Set: 10 point defects in crystals that contain oxygen. Quantities: change in volume per atom and distance to the site's neighbours. Source: SevenNet-0 calculations in SevenNet.

| crystal | crystal structure | defect | change in volume (%) | mean distance to neighbours (Å) |
|---|---|---|---|---|
| Cu2O | Pn-3m | P-doped, cell of 24 atoms | 3.97 | 2.14 |
| Al2SiO5 | Pnnm | Zn-doped, cell of 32 atoms | 2.36 | 2.10 |
| YScSi2O7 | C2 | 7.14% N | 1.31 | 1.71 |
| CaNi4O8 | R-3m | S-doped, cell of 26 atoms | 0.05 | 2.23 |
| LiTaO3 | R3c | Sc-doped, cell of 70 atoms | 0.59 | 2.11 |
| MgZnO2 | Pmm2 | 8.33% Bi | 4.70 | 2.34 |
| VBi2AsO8 | I-4 | Cd-doped, cell of 24 atoms | -1.90 | 2.46 |
| Ba2TaFeO6 | P4/mmm | 16.7% N | -1.58 | 1.98 |
| HfTiO4 | I-4m2 | F-doped, cell of 30 atoms | 3.01 | 2.29 |
| GdBi2ClO4 | P4/mmm | 25% Sn, −3% biaxial strain in the (001) plane | -1.27 | 2.11 |

Plotted against the change in volume per atom, the distance to the site's neighbours shows no clear pattern. The distance to the site's neighbours is largest for Cd-doped VBi2AsO8 and smallest for YScSi2O7 with 7.14% N. The two values are 2.46 Å and 1.71 Å.